For 11 crystals of space group F-43m, the table shows the minimum direct gap, mean nearest-neighbour distance and density. These were obtained from PBEsol calculations in VASP 6.6.1. The mean atomic mass is not a result of the calculations. It follows from the formula.

| crystal | minimum direct gap (eV) | mean nearest-neighbour distance (Å) | mean atomic mass (u) | density (g/cm³) |
|---|---|---|---|---|
| MgSc4CdSe8 | 0.6 | 2.61 | 67.7 | 4.55 |
| SrZrHfPbO6 | 3.1 | 2.22 | 66.1 | 7.84 |
| BaZrSnPbO6 | 3.1 | 2.23 | 65.0 | 7.66 |
| Rb8GeSnS8 | 2.0 | 2.75 | 62.9 | 3.23 |
| CaMgSc4Se8 | 1.4 | 2.65 | 62.6 | 4.06 |
| HfSnO4 | 3.8 | 1.92 | 60.2 | 3.41 |
| NaSrHfBiO6 | 1.7 | 2.21 | 59.4 | 7.12 |
| CsRbInAgF6 | 1.7 | 2.34 | 55.5 | 5.13 |
| RbKLiInCl6 | 2.9 | 2.72 | 45.9 | 3.00 |
| Si5GeN8 | 3.5 | 1.83 | 23.2 | 4.51 |
| NaBH4 | 6.7 | 1.44 | 6.3 | 1.16 |

The minimum direct gap and the mean nearest-neighbour distance tend to move in opposite directions. Where the minimum direct gap is larger, the mean nearest-neighbour distance is mostly smaller. Rb8GeSnS8 does not fit the pattern when set beside MgSc4CdSe8. Its minimum direct gap is larger (2.0 eV against 0.6 eV). Its mean nearest-neighbour distance is larger (2.75 Å against 2.61 Å). RbKLiInCl6 is another exception. Its minimum direct gap is larger than that of NaSrHfBiO6, at 2.9 eV against 1.7 eV. Yet its mean nearest-neighbour distance is larger, at 2.72 Å against 2.21 Å.